## Crystals that contain aluminium compared by volume per atom, bulk modulus and estimated Vickers hardness

The following values of the volume per atom, bulk modulus and estimated Vickers hardness refer to 6 crystals that contain aluminium and were obtained from LDA calculations performed with VASP. The column giving the mean atomic mass follows from the formula and therefore carries no computational uncertainty.

| crystal | structure | volume per atom (Å³) | bulk modulus (GPa) | estimated Vickers hardness (GPa) | mean atomic mass (u) |
|---|---|---|---|---|---|
| AlBN2 | R3m | 8.009 | 264.22 | 22 | 16.5 |
| InAlN2 | Pmn2_1 | 12.464 | 172.38 | 13 | 42.5 |
| Al3PN2 | Imm2 | 12.845 | 151.58 | 12 | 23.3 |
| Al2AsP | R3m | 21.286 | 82.14 | 7 | 40.0 |
| GaAlSb2 | P-4m2 | 28.327 | 56.09 | 5 | 85.1 |
| InAlSb2 | P-4m2 | 31.095 | 51.21 | 4 | 96.3 |

Sorted by volume per atom, the crystals appear in exactly the reverse order of that obtained when sorting by estimated Vickers hardness, without exception. With 22 GPa, AlBN2 shows the highest estimated Vickers hardness of the set, while InAlSb2, with 4 GPa, shows the lowest.